### The lattice thermal conductivity at 300 K, transverse speed of sound and formation energy of crystals that contain antimony

The table collects calculated lattice thermal conductivity at 300 K, transverse speed of sound and formation energy for 18 crystals that contain antimony. The method was PBEsol, and the program VASP. The mean atomic mass is not a result of the calculations. It follows directly from the chemical formula.

\begin{tabular}{lrrrrr}
\hline
crystal & structure & lattice thermal conductivity at 300 K (W/(m K)) & transverse speed of sound (km/s) & formation energy (eV/atom) & mean atomic mass (u) \\
\hline
AlGa2Sb2P & I-4m2 & 16.4 & 2.690 & -0.144 & 73 \\
Li2CuSb & F-43m & 4.4 & 2.675 & -0.435 & 50 \\
ScNiSb & half-Heusler & 15.2 & 3.268 & -0.948 & 75 \\
Al2InSbAs2 & I-4m2 & 19.8 & 2.609 & -0.227 & 73 \\
KLi2Sb & Heusler & 1.6 & 2.245 & -0.517 & 44 \\
VFeSb & half-Heusler & 23.9 & 2.814 & -0.272 & 76 \\
NaMgSb & P4/nmm & 2.3 & 2.168 & -0.506 & 56 \\
AlGaInSb3 & P3m1 & 13.0 & 2.180 & -0.069 & 96 \\
GaB2SbAs2 & I-4m2 & 56.9 & 3.598 & 0.146 & 60 \\
CuSbS2 & P3m1 & 2.5 & 2.430 & -0.244 & 62 \\
AlGa4Sb5 & R3m & 25.3 & 2.409 & -0.116 & 91 \\
Ga2InSb3 & Imm2 & 13.1 & 2.164 & -0.097 & 103 \\
Al2InSb3 & P3m1 & 13.1 & 2.327 & -0.086 & 89 \\
Ga4SbAs3 & P-43m & 23.2 & 2.674 & -0.239 & 78 \\
In3SbP2 & I-4m2 & 12.2 & 2.249 & -0.114 & 88 \\
Al5Sb3P2 & R3m & 19.9 & 3.017 & -0.215 & 56 \\
Al4Sb2AsP & I-42m & 28.4 & 3.021 & -0.258 & 57 \\
B2SbAs & P-4m2 & 278.6 & 4.199 & 0.232 & 55 \\
\hline
\end{tabular}

Looking down the column for lattice thermal conductivity at 300 K, we find the highest value for B2SbAs (278.6 W/(m K)) and the lowest for KLi2Sb (1.6 W/(m K)). On the whole, the transverse speed of sound is higher where the lattice thermal conductivity at 300 K is higher, though the tendency is not without exceptions. Not every pair fits, however. For AlGa4Sb5 and ScNiSb the lattice thermal conductivity at 300 K is 25.3 W/(m K) and 15.2 W/(m K), and the transverse speed of sound is 2.409 km/s and 3.268 km/s, so the higher lattice thermal conductivity at 300 K here goes with the lower transverse speed of sound. A similar departure is seen with Ga2InSb3 and CuSbS2. The lattice thermal conductivity at 300 K of Ga2InSb3 is higher than that of CuSbS2, 13.1 W/(m K) against 2.5 W/(m K), but its transverse speed of sound, 2.164 km/s, is lower than that of CuSbS2, which is 2.430 km/s. If we separate the 5 crystals that contain arsenic from the rest, we find a mean lattice thermal conductivity at 300 K of 81.4 W/(m K) for them and of 12.5 W/(m K) for the others.